Selected crystals that contain titanium and their calculated density, formation energy, minimum optical phonon frequency and mean nearest-neighbour distance

The table below lists the density, formation energy, minimum optical phonon frequency and mean nearest-neighbour distance of 13 crystals that contain titanium. All values were calculated with SevenNet-0 in SevenNet.

\begin{tabular}{lrrrrr}
\hline
crystal & structure & density (g/cm³) & formation energy (eV/atom) & min. optical phonon at Γ (cm⁻¹) & mean nearest-neighbour distance (Å) \\
\hline
Zr4TiN5 & Immm & 6.78 & -1.699 & 111.0 & 2.2511 \\
TiTaNbN3 & Amm2 & 9.39 & -1.194 & 103.6 & 2.2057 \\
ZrHfTiN3 & P3m1 & 8.88 & -1.750 & 103.0 & 2.2137 \\
TiNi2Pt & Heusler & 11.41 & -0.536 & 95.3 & 2.5728 \\
TiWSi2Ge2 & F222 & 8.12 & -0.377 & 81.0 & 2.5905 \\
TiAlNi2 & Heusler & 6.25 & -0.657 & 53.3 & 2.5504 \\
TiV2CN2 & P-6m2 & 5.55 & -0.893 & 40.3 & 2.1119 \\
TiTaW2 & Heusler & 15.03 & -0.211 & 37.7 & 2.7764 \\
Ca2TiRuO6 & I4/m & 4.63 & -2.481 & -125.7 & 2.0612 \\
Gd2TiN3 & Immm & 8.41 & -1.509 & -277.5 & 2.2712 \\
Sc2TiAlO6 & Fm-3m & 4.11 & -2.858 & -322.7 & 2.0004 \\
LaTiAl2O6 & P4/mmm & 5.46 & -2.827 & -332.6 & 1.9866 \\
Sc2TiPbO6 & P4/mmm & 5.71 & -2.181 & -412.2 & 2.1411 \\
\hline
\end{tabular}

The highest formation energy in the table belongs to TiTaW2, with −0.211 eV/atom. The lowest formation energy is that of Sc2TiAlO6, with −2.858 eV/atom. A larger mean nearest-neighbour distance is, for the most part, accompanied by a higher formation energy.

Zr4TiN5 and TiV2CN2 do not follow the tendency. The mean nearest-neighbour distance is 2.2511 Å for Zr4TiN5 and 2.1119 Å for TiV2CN2, so larger for Zr4TiN5, while the formation energy of Zr4TiN5 (−1.699 eV/atom) is lower than that of TiV2CN2 (−0.893 eV/atom). Although the mean nearest-neighbour distance of TiV2CN2 (2.1119 Å) is close to that of Sc2TiPbO6 (2.1411 Å), the two crystals differ markedly in formation energy: −0.893 eV/atom against −2.181 eV/atom. On average, the formation energy is −2.587 eV/atom for the 4 crystals that contain oxygen and −0.981 eV/atom for the others. Any negative number among the tabulated phonon frequencies corresponds to an imaginary mode. A structure with such a mode is not stable in the form shown. These calculations make no statement about whether the crystals can all be obtained, and certain of them are known only as computed structures.